Below are 8 films that contain barium with their mean nearest-neighbour distance, surface energy and density of states near the Fermi level. All values were calculated with PBEsol in the unnamed code.

```
crystal          crystal structure    film  mean nearest-neighbour distance (Å)  surface energy (J/m²)  DOS within 0.2 eV of the Fermi level (states/eV per atom)
BaSi2(11-20)                P6/mmm  12.3 Å                                2.712                   0.49                                                      0.370
BaCu4As2(10-10)               R-3m   3.6 Å                                2.457                   1.06                                                      0.407
ThBaTe4(110)                  C2/m  17.1 Å                                3.092                   0.67                                                      0.292
BaCo2Ge2(100)               I4/mmm   9.9 Å                                2.462                   1.43                                                      0.791
BaAg2Ge2(100)               I4/mmm   6.8 Å                                2.718                   0.90                                                      0.508
Ba2MoO4(001)                I4/mmm  13.5 Å                                2.218                   0.49                                                      0.436
BaCo2As2(101)               I4/mmm   3.7 Å                                2.456                   1.14                                                      0.999
BaSrRh4Ge4(010)               C2/m   8.4 Å                                2.554                   1.33                                                      0.539
```

There is a general tendency for the surface energy to be higher where the density of states near the Fermi level is higher. Ba2MoO4(001) has a higher density of states near the Fermi level than ThBaTe4(110) (0.436 states/eV per atom against 0.292 states/eV per atom), but its surface energy, 0.49 J/m², is lower than that of ThBaTe4(110), 0.67 J/m². BaCo2As2(101) has the highest density of states near the Fermi level in the table, at 0.999 states/eV per atom, and ThBaTe4(110) the lowest, at 0.292 states/eV per atom.